## Calculated formation energy, net spin moment per atom, volume per atom and density for crystals of space group C2/m

The table lists 6 crystals of space group C2/m together with their formation energy, net spin moment per atom, volume per atom and density, as calculated with r2SCAN in VASP 6.6.1.

\begin{tabular}{lrrrr}
\hline
crystal & formation energy (eV/atom) & net moment per atom (μB) & volume per atom (Å³) & density (g/cm³) \\
\hline
HfTi2MoO8 & -3.138 & 0.2 & 11.171 & 6.17 \\
Sr2HfRuO6 & -2.914 & 0.2 & 12.871 & 7.11 \\
TaFeO4 & -2.501 & 0.8 & 12.828 & 6.49 \\
V2Mn2O7 & -2.462 & 0.9 & 12.415 & 3.94 \\
ScFeAu2O4 & -1.746 & 0.0 & 13.156 & 8.82 \\
Co2As2O7 & -1.309 & 0.5 & 11.728 & 4.89 \\
\hline
\end{tabular}

At the top end of the density column is ScFeAu2O4 (8.82 g/cm³), and at the bottom end is V2Mn2O7 (3.94 g/cm³). As a rough rule here, the larger the net spin moment per atom, the lower the density. TaFeO4 and HfTi2MoO8 go against this. The net spin moment per atom of TaFeO4 is larger (0.8 μB versus 0.2 μB), but its density, 6.49 g/cm³, is higher than the 6.17 g/cm³ of HfTi2MoO8.